Effective electron mass, elastic constant C11 and minimum direct gap of crystals of space group R-3m

The table below lists effective electron mass, elastic constant C11 and minimum direct gap for 12 crystals of space group R-3m. These are calculated values, obtained with PBEsol using CP2K.

```
crystal   electron mass (mₑ)  C11 (GPa)  minimum direct gap (eV)
KCoO2                   1.23      287.7                    1.027
YInN2                   0.18      322.8                    1.801
LaTlSe2                 0.72       70.6                    1.825
CuScO2                  0.62      214.1                    2.031
BaHgF4                  0.55       80.2                    2.240
ScAgO2                  0.56      208.2                    2.754
RbYS2                   0.51       91.4                    2.835
KYS2                    0.53       97.8                    2.871
K2SrC2O6                0.70       96.6                    3.852
BaCdF4                  0.51       86.7                    4.123
KN3                     1.08       21.2                    4.518
CsNaF2                  0.49       47.2                    5.594
```

YInN2 has the highest elastic constant C11, at 322.8 GPa, while KN3 has the lowest, at 21.2 GPa. If you compare minimum direct gaps and elastic constants C11, the crystals with the larger minimum direct gaps mostly have the lower elastic constants C11. An example that does not fit is KYS2 against LaTlSe2: 2.871 eV against 1.825 eV in minimum direct gap, but 97.8 GPa against 70.6 GPa in elastic constant C11, so the elastic constant C11 of KYS2 is higher. The 4 crystals that contain oxygen have a mean elastic constant C11 of 201.6 GPa, while the rest average 102.2 GPa. YInN2 and LaTlSe2 have nearly the same minimum direct gap (1.801 eV and 1.825 eV), but their elastic constants C11 differ clearly, at 322.8 GPa and 70.6 GPa.